# Films with (100) faces: minimum direct gap and electron affinity

The minimum direct gap and electron affinity tabulated here were calculated for 12 films with (100) faces. The calculations used PBE and were run in GPAW 26.7.0.

\begin{tabular}{lrrrr}
\hline
crystal & crystal structure & film & minimum direct gap (eV) & electron affinity (eV) \\
\hline
Cs2PdI6(100) & I4/mmm & 13.8 Å & 0.5 & 5.4 \\
KLaTi2O6(100) & I-42m & 8.3 Å & 2.3 & 3.7 \\
Ga5Sb2As3(100) & C2 & 9.4 Å & 0.9 & 3.7 \\
Ga5Sb4As(100) & Imm2 & 4.3 Å & 1.3 & 3.9 \\
Ga3Sb2As(100) & Imm2 & 6.4 Å & 0.7 & 4.5 \\
RbAlF4(100) & P4/mbm & 10.4 Å & 6.0 & 1.4 \\
Al2AsP(100) & P-4m2 & 13.9 Å & 1.3 & 4.5 \\
Al2GaAs2P(100) & I-4m2 & 6.0 Å & 0.6 & 4.9 \\
YTaO4(100) & I-4m2 & 8.0 Å & 3.9 & 3.0 \\
SiGe(100) & Pmma & 11.9 Å, H-capped & 1.1 & 3.5 \\
CsPbBr3(100) & I4/mcm & 8.3 Å & 2.6 & 3.5 \\
BaZnPF(100) & P4/nmm & 6.3 Å & 0.9 & 2.9 \\
\hline
\end{tabular}

- The minimum direct gap and the electron affinity broadly move in opposite directions: entries whose minimum direct gap is larger mostly have an electron affinity that is smaller.
- An exception is KLaTi2O6(100) compared with BaZnPF(100): although the minimum direct gap of KLaTi2O6(100) is larger (2.3 eV against 0.9 eV), its electron affinity is larger (3.7 eV against 2.9 eV).
- The largest minimum direct gap in the table belongs to RbAlF4(100) (6.0 eV). The smallest minimum direct gap belongs to Cs2PdI6(100) (0.5 eV).